Crystals of four elements: computed volumes per atom

Below are the volumes per atom of 9 crystals of four elements. These were computed, not measured. We used RPBE as run in SIESTA. Unlike the other columns, the mean atomic mass was not computed. It was derived from the formula.

| crystal | mean atomic mass (u) | volume per atom (Å³) |
|---|---|---|
| Cd2Hg2Te3Se (Cm) | 136.0 | 36.6 |
| Rb4CuSbBr3 (P-6m2) | 85.2 | 50.1 |
| AlInSbAs (Pmm2) | 84.6 | 30.8 |
| Cu2HgSnS4 (I-4) | 71.8 | 23.3 |
| TiPbSO2 (P4/mmm) | 63.8 | 16.2 |
| Cu2ZnSnS4 (I-4) | 54.9 | 21.7 |
| TiTaAl9W (Fmm2) | 54.6 | 15.7 |
| ZnNiPCl (I-4m2) | 47.6 | 17.5 |
| Ti2MnCdO6 (R-3) | 35.9 | 12.0 |

A higher mean atomic mass generally went with a larger volume per atom. This was a tendency, not a strict rule. An exception appeared with Cd2Hg2Te3Se. Its mean atomic mass of 136.0 u exceeded the 85.2 u of Rb4CuSbBr3. Its volume per atom of 36.6 Å³ was nonetheless smaller than that of Rb4CuSbBr3, which was 50.1 Å³. The mean atomic mass was almost equal for Rb4CuSbBr3 (85.2 u) and AlInSbAs (84.6 u). The volume per atom was not: 50.1 Å³ and 30.8 Å³. The mean volume per atom was 14.6 Å³ for the 3 crystals that contain titanium. It was 30.0 Å³ for all other crystals.